Change in volume per atom, substitution energy and distance to the site's neighbours of point defects in crystals that contain germanium

The following table contains calculated values of change in volume per atom, substitution energy and distance to the site's neighbours for 12 point defects in crystals that contain germanium. The calculations were carried out in the unnamed plane-wave code with rVV10.

```
crystal      crystal structure                                                               defect  change in volume (%)  substitution energy (eV)  mean distance to neighbours (Å)
AuGe2SbTe5                P3m1                                           Bi-doped, cell of 36 atoms                   2.4                    -0.154                             3.16
GeSnO2                  P4/nmm                                            N-doped, cell of 32 atoms                  -1.0                     3.619                             2.05
GeSb4Te7                 P-3m1                                           Pb-doped, cell of 48 atoms                  -0.1                    -0.309                             3.23
GeSe                      Pnma                                           Sn-doped, cell of 32 atoms                   0.4                     1.863                             2.79
GeBiTe3                  P-31m                                           Sb-doped, cell of 30 atoms                  -0.8                     0.323                             3.17
GeSb2Te3Se                 R3m  P-doped, −1.5% biaxial strain in the (0001) plane, cell of 28 atoms                  -0.8                     0.726                             2.71
GeBi2Sb2Te7               P3m1                                           Sn-doped, cell of 36 atoms                  -0.1                    -0.096                             3.19
Ge3Bi2Te6                   Cm                                            B-doped, cell of 33 atoms                  -0.7                     2.244                             2.23
MgGe2Br6                 P-3m1                                           Sb-doped, cell of 36 atoms                   1.6                     1.685                             2.96
Ge2Sb2Te5                P-3m1                                           Ir-doped, cell of 36 atoms                  -2.3                     1.097                             2.76
GeS2                  P4_2/nmc                                            I-doped, cell of 24 atoms                   5.6                     0.986                             2.75
AlGe2SbTe5                P3m1                                           Sn-doped, cell of 36 atoms                   1.5                     0.302                             3.10
```

For Pb-doped GeSb4Te7, the distance to the site's neighbours is largest in the table, at 3.23 Å. For N-doped GeSnO2, it is smallest, at 2.05 Å. When the crystals are compared in pairs, the one with the larger distance to the site's neighbours usually has the lower substitution energy.

Not all crystals follow the trend, as Sn-doped GeSe and P-doped GeSb2Te3Se show. The distance to the site's neighbours is larger for Sn-doped GeSe (2.79 Å versus 2.71 Å), but the substitution energy of Sn-doped GeSe, 1.863 eV, is higher than that of P-doped GeSb2Te3Se, 0.726 eV. When the mean distance to the site's neighbours is taken separately, 3.02 Å is obtained for the 6 crystals that contain antimony and 2.66 Å for the others. The defects are neutral, and their energies are given for atoms exchanged with the pure elements.